In this section we compare 9 point defects in crystals that contain bromine. With PBE in GPAW, we calculate their gap between filled and empty levels and defect formation energy, which the table lists.

| crystal | crystal structure | defect | gap between filled and empty levels (eV) | defect formation energy (eV) |
|---|---|---|---|---|
| Li2BrCl | R-3m | Cl-on-Br antisite, cell of 28 atoms | 5.1 | −0.479 |
| K3BrCl2 | P-3m1 | Cl-on-Br antisite, cell of 36 atoms | 4.5 | −0.322 |
| Mg2SnBr6 | – | Sn-on-Mg antisite, sheet, cell of 27 atoms | 2.7 | 2.281 |
| RbTl5BrCl5 | Pmmm | Br-on-Cl antisite (site 1 of 3), cell of 24 atoms | 2.5 | 0.208 |
| Li4BrCl3 | Cmmm | Cl-on-Li antisite (next to 1 Br and 5 Cl), cell of 32 atoms | 2.2 | 4.500 |
| SrBr2 | Pnma | Sr interstitial, cell of 25 atoms | 0.6 | 8.649 |
| Ag4Br3Cl | Pm-3m | H interstitial, cell of 33 atoms | 0.0 | 1.404 |
| SrCaBr4 | R-3m | Ca vacancy, cell of 23 atoms | 0.0 | 7.576 |
| NaBr | R-3m | Na interstitial, +1.5% biaxial strain in the (111) plane, cell of 33 atoms | 0.0 | 5.169 |

Most crystals follow one pattern here: the larger the gap between filled and empty levels, the lower the defect formation energy. Compared with the H interstitial in Ag4Br3Cl, the Cl-on-Li antisite in Li4BrCl3 goes against the trend. It has a larger gap between filled and empty levels, 2.2 eV instead of 0.0 eV, and still its defect formation energy of 4.500 eV is higher than the 1.404 eV of the H interstitial in Ag4Br3Cl. The 5 crystals that contain chlorine have a mean gap between filled and empty levels of 2.9 eV, while the others average 0.8 eV. These energies describe neutral defects, with atoms exchanged with the pure elements.